### Formation energy, volume per atom and density of states near the Fermi level of crystals that contain nickel

The table lists formation energy, volume per atom and density of states near the Fermi level for 13 crystals that contain nickel, calculated with PBEsol in GPAW.

| crystal | formation energy (eV/atom) | volume per atom (Å³) | DOS within 0.2 eV of the Fermi level (states/eV per atom) |
|---|---|---|---|
| LaNi2P2 (I4/mmm) | -1.077 | 15.0 | 0.36 |
| Ba2NiPtSe6 (P-3m1) | -0.905 | 24.4 | 0.41 |
| NiPdPt2Si4 (Pm) | -0.644 | 14.1 | 0.26 |
| Ni3Sn2S2 (R-3m) | -0.463 | 15.8 | 0.50 |
| NiPtGe (Amm2) | -0.371 | 13.6 | 0.27 |
| Co2Ni2As3P (Pmm2) | -0.361 | 13.2 | 0.61 |
| Ni3PdSn4 (Pm) | -0.328 | 17.0 | 0.29 |
| NiPtGe (P6_3/mmc) | -0.311 | 13.2 | 0.63 |
| ZnNi2Ge (Heusler) | -0.288 | 11.7 | 0.47 |
| NiIrGe (Amm2) | -0.162 | 13.2 | 0.65 |
| Ni2CuSn (R3m) | -0.136 | 12.9 | 0.49 |
| NiRh2 (Immm) | 0.034 | 12.6 | 1.68 |
| Co2Ni2GePb (P3m1) | 0.084 | 13.0 | 0.93 |

The density of states near the Fermi level is highest for NiRh2 at 1.68 states/eV per atom and lowest for NiPdPt2Si4 at 0.26 states/eV per atom. A higher formation energy tends to go with a higher density of states near the Fermi level in this set. Counterexample: NiPtGe (Amm2), formation energy -0.371 eV/atom, density of states near the Fermi level 0.27 states/eV per atom, against Ba2NiPtSe6, formation energy -0.905 eV/atom, density of states near the Fermi level 0.41 states/eV per atom. The formation energy is higher for NiPtGe (Amm2), the density of states near the Fermi level lower.